## Table of band gaps for crystals of space group R3 that contain nitrogen

We calculated the band gaps of 18 crystals of space group R3 that contain nitrogen. The method was PBE, and the program was Quantum ESPRESSO 7.5. The mean atomic mass comes from the formula alone, not from the calculations.

| crystal | mean atomic mass (u) | band gap (eV) |
|---|---|---|
| AlB5N6 | 13.8 | 5.23 |
| ScAl5N6 | 22.0 | 3.82 |
| Al5GaN6 | 24.1 | 3.56 |
| Al2GaN3 | 27.6 | 3.21 |
| Al5InN6 | 27.8 | 2.81 |
| Hf3Si3N8 | 52.3 | 2.78 |
| Zr3Si3N8 | 33.6 | 2.46 |
| AlGa2N3 | 34.7 | 2.42 |
| AlGa5N6 | 38.3 | 2.10 |
| Al2InN3 | 35.1 | 1.87 |
| Sc3Ga2InN6 | 39.4 | 1.79 |
| Sc3GaIn2N6 | 43.2 | 1.58 |
| Sc5AlN6 | 28.0 | 0.81 |
| Ga2InN3 | 49.4 | 0.70 |
| Ge3Sn3N8 | 49.0 | 0.47 |
| AlIn5N6 | 57.1 | 0.17 |
| Zr6CN3 | 60.1 | 0.00 |
| Zr6PC2N | 61.6 | 0.00 |

Al5InN6 and Hf3Si3N8 have nearly the same band gap: 2.81 eV and 2.78 eV. Their mean atomic mass differs clearly, 27.8 u against 52.3 u. In most cases, a crystal with a larger band gap has a lower mean atomic mass. This is a tendency, not a law. Sc5AlN6 and Hf3Si3N8 are a counterexample. With 2.78 eV against 0.81 eV, Hf3Si3N8 has the larger band gap. But its mean atomic mass is higher: 52.3 u, against 28.0 u for Sc5AlN6. The mean band gap is 0.82 eV for the 3 crystals that contain zirconium, and 2.22 eV for the rest.

Measured band gaps are usually larger than those from PBE.